The formation energy, density and mean nearest-neighbour distance shown here for 11 crystals of two elements are calculated values. UPET 0.3.1 was used, with PET-OMat-S as the method. Mean atomic masses are taken from the formulas and are not results of the calculations.

| crystal | structure | mean atomic mass (u) | formation energy (eV/atom) | density (g/cm³) | mean nearest-neighbour distance (Å) |
|---|---|---|---|---|---|
| Mg2Pb | antifluorite | 85.3 | -0.0449 | 5.146 | 2.99 |
| MgSb2 | P2_1/m | 89.3 | -0.0649 | 5.428 | 2.96 |
| TiAl5 | R32 | 30.5 | -0.1916 | 3.104 | 2.77 |
| ZrSi | rock salt | 59.7 | -0.6984 | 5.034 | 2.70 |
| Ru3W | Pmmm | 121.8 | 0.0718 | 14.027 | 2.70 |
| TiSi | Cmmm | 38.0 | -0.5390 | 4.315 | 2.64 |
| AlCu3 | Cu3Au type | 54.4 | -0.1839 | 7.277 | 2.60 |
| Cu3Mo | P-6m2 | 71.6 | 0.2008 | 9.107 | 2.58 |
| Ru3Si2 | P-6m2 | 71.9 | -0.1242 | 8.045 | 2.45 |
| CoSi | P4/mmm | 43.5 | -0.4123 | 6.708 | 2.41 |
| FeB | I4_1/amd | 33.3 | -0.3773 | 6.940 | 1.97 |

Among the listed crystals, the formation energy is highest for Cu3Mo, at 0.2008 eV/atom, and lowest for ZrSi, at -0.6984 eV/atom. A tendency can be seen for the formation energy to be higher in crystals whose mean atomic mass is higher. An exception is found for ZrSi and TiAl5: the mean atomic mass of ZrSi is higher (59.7 u against 30.5 u), yet its formation energy is lower (-0.6984 eV/atom against -0.1916 eV/atom). Averaged over the 4 crystals that contain silicon, the formation energy is -0.4435 eV/atom. For the remaining crystals, the average is -0.0843 eV/atom.